Crystals of two elements compared by Debye temperature and maximum zone-centre phonon frequency without LO shift

UPET calculations at the PET-OMAD-S level gave the Debye temperature and maximum zone-centre phonon frequency without LO shift of the 8 crystals of two elements listed here.

| crystal | elastic Debye temperature (K) | max. phonon at Γ, no LO shift (cm⁻¹) |
|---|---|---|
| Si7Sn3 (I-4m2) | 320 | 465.35 |
| PtGe (zinc blende) | 47 | 236.22 |
| OsP4 (P2_1/c) | 512 | 504.34 |
| Ga3Cu2 (P-3m1) | 165 | 220.24 |
| TaMo (P4/nmm) | 293 | 253.05 |
| LuAl2 (cubic Laves) | 363 | 418.14 |
| ScH2 (fluorite) | 711 | 1193.41 |
| Ta5Mo (Cmmm) | 215 | 207.28 |

The Debye temperature is highest for ScH2 (711 K) and lowest for PtGe (47 K). Maximum zone-centre phonon frequency without LO shift and Debye temperature mostly rise together here. Compare PtGe and Ta5Mo: the maximum zone-centre phonon frequency without LO shift is 236.22 cm⁻¹ against 207.28 cm⁻¹, the Debye temperature 47 K against 215 K, so PtGe combines a higher maximum zone-centre phonon frequency without LO shift with a Debye temperature that is lower.